### A table of maximum shift of a host atom and defect formation energy for yttrium vacancies in crystals that contain oxygen

Below are 7 yttrium vacancies in crystals that contain oxygen. For each one the table gives the maximum shift of a host atom and defect formation energy, as calculated with SevenNet-0 in SevenNet 0.13.0.

```
crystal,crystal structure,defect,max. shift of a host atom (Å),defect formation energy (eV)
Y2TaNbO8,C2,"Y vacancy (site 2 of 2), cell of 23 atoms",0.39,14.19
Y2SiGeO7,Cm,"Y vacancy, cell of 32 atoms",0.76,14.05
YSc3O6,R3,"Y vacancy, cell of 39 atoms",0.32,11.57
YAlO3,Imma,"Y vacancy, cell of 39 atoms",0.23,11.56
Y2SeO2,P-3m1,"Y vacancy, cell of 29 atoms",0.34,9.33
Y2BiO2,I4/mmm,"Y vacancy, cell of 24 atoms",0.28,5.56
Y2O3,P-3m1,"Y vacancy, +1% biaxial strain in the (0001) plane, cell of 29 atoms",0.99,3.38
```

Of all entries, the Y vacancy in Y2O3 has the largest maximum shift of a host atom at 0.99 Å, and the Y vacancy in YAlO3 has the smallest maximum shift of a host atom at 0.23 Å. Knowing the defect formation energy of a crystal in this set tells you little about its maximum shift of a host atom. Despite nearly matching defect formation energy (14.19 eV for the Y vacancy in Y2TaNbO8, 14.05 eV for the Y vacancy in Y2SiGeO7), the two differ clearly in maximum shift of a host atom, with 0.39 Å and 0.76 Å. For the defects, charge is zero, and energies are for exchanging atoms with the pure elements.